Debye temperature and mean nearest-neighbour distance, crystals of space group C222

9 crystals of space group C222. Columns: Debye temperature and mean nearest-neighbour distance. Values calculated with SevenNet-l3i5, run in SevenNet. Note on mean atomic mass: derived from the formula only.

| crystal | mean atomic mass (u) | elastic Debye temperature (K) | mean nearest-neighbour distance (Å) |
|---|---|---|---|
| Hf2SiGeO8 | 49 | 445.1 | 1.877 |
| Ti3WO8 | 38 | 376.0 | 1.960 |
| ZrHfNb2O8 | 49 | 301.9 | 2.064 |
| Hf3NbO8 | 63 | 295.1 | 2.067 |
| YCo2Ni2B | 56 | 389.6 | 2.244 |
| Zr2CoNi3Si4 | 53 | 419.1 | 2.384 |
| Al3SbAs2 | 59 | 298.2 | 2.544 |
| HfTi3Si8 | 46 | 479.4 | 2.565 |
| NiPdSn8 | 111 | 128.7 | 2.754 |

- Crystals with a higher Debye temperature mostly have a lower mean atomic mass.
- Hf2SiGeO8 vs Ti3WO8: the Debye temperature of Hf2SiGeO8 is higher (445.1 K vs 376.0 K), its mean atomic mass higher (49 u vs 38 u). Contrary to the trend.
- Averaged over the 3 crystals that contain silicon, the Debye temperature is 447.9 K. Over the rest it is 298.2 K.
- HfTi3Si8 has the highest Debye temperature in the table, 479.4 K. NiPdSn8 has the lowest, 128.7 K.